The table lists the band gap and Poisson's ratio of 12 crystals with the cubic perovskite structure that contain fluorine, calculated with r2SCAN in VASP.

| crystal | band gap (eV) | Poisson's ratio |
|---|---|---|
| RbMgF3 | 8.3 | 0.23 |
| KMgF3 | 8.3 | 0.23 |
| CsMgF3 | 8.0 | 0.25 |
| CsCaF3 | 8.0 | 0.26 |
| RbCaF3 | 7.4 | 0.27 |
| KCaF3 | 7.1 | 0.28 |
| CaTlF3 | 4.9 | 0.30 |
| CsCdF3 | 4.1 | 0.31 |
| KCdF3 | 3.8 | 0.34 |
| MgAgF3 | 2.6 | 0.29 |
| KFeF3 | 0.0 | 0.31 |
| KCoF3 | 0.0 | 0.39 |

A higher Poisson's ratio generally went together with a smaller band gap. CsCdF3 and MgAgF3 did not follow this tendency. CsCdF3 had the higher Poisson's ratio of the two (0.31 against 0.29), but its band gap of 4.1 eV was larger than the 2.6 eV of MgAgF3. For KCaF3 7.1 eV, RbCaF3 7.4 eV, CsCaF3 8.0 eV, in which one element moved down its group, the band gap went up at every step.